This table holds the density of states near the Fermi level, mean nearest-neighbour distance and surface energy that I calculated for 8 films that contain oxygen. The calculations were done with PBE in SIESTA 5.4.2.

| crystal | crystal structure | film | DOS within 0.2 eV of the Fermi level (states/eV per atom) | mean nearest-neighbour distance (Å) | surface energy (J/m²) |
|---|---|---|---|---|---|
| Ti2O3(0001) | R-3c | 9.3 Å | 1.06 | 1.946 | 1.64 |
| Ti2O(11-20) | CdI2 type | 6.0 Å | 1.00 | 2.038 | 2.33 |
| NbWO4(100) | Cmmm | 7.0 Å | 0.80 | 1.951 | 1.34 |
| BaSrCuO3(010) | Imm2 | 4.0 Å | 0.79 | 2.122 | 0.87 |
| RhIrO4(100) | Cmmm | 12.8 Å | 0.68 | 1.962 | 1.68 |
| Li2CuO2(010) | Immm | 7.4 Å | 0.66 | 1.937 | 0.74 |
| LiNiO2(001) | I4_1/amd | 6.3 Å | 0.59 | 1.946 | 1.31 |
| Tl2CO(11-20) | P3m1 | 5.8 Å | 0.33 | 2.283 | 0.67 |

As a rule, the surface energy is higher where the density of states near the Fermi level is higher, though not in every case. This does not hold for NbWO4(100) and RhIrO4(100). Although NbWO4(100) has the higher density of states near the Fermi level (0.80 states/eV per atom against 0.68 states/eV per atom), its surface energy of 1.34 J/m² is lower than that of RhIrO4(100), 1.68 J/m².